### Table of band gaps, crystals of space group P6_3/mmc

For 9 crystals of space group P6_3/mmc, the band gaps were calculated in Quantum ESPRESSO with LDA. The results are tabulated here. Geometries come from an earlier relaxation with PBEsol. The column of mean atomic mass comes from the chemical formula alone.

```
crystal  band gap (eV)  mean atomic mass (u)
LiAlC             1.93                  15.3
ReB2              0.00                  69.3
LiInC             0.40                  44.6
AlAu2             0.00                 140.3
SiO2              5.23                  20.0
LiBC              0.79                   9.9
LiGaC             1.06                  29.6
BaNiSe3           0.00                  86.6
BaIn2P2           0.00                  85.8
```

In most cases, the band gap is smaller where the mean atomic mass is higher. SiO2 runs against this: its mean atomic mass is higher than that of LiBC (20.0 u against 9.9 u), yet its band gap is larger (5.23 eV against 0.79 eV). LiBC 0.79 eV, LiAlC 1.93 eV, LiGaC 1.06 eV, LiInC 0.40 eV: one element replaced down the group, the band gap not monotonic.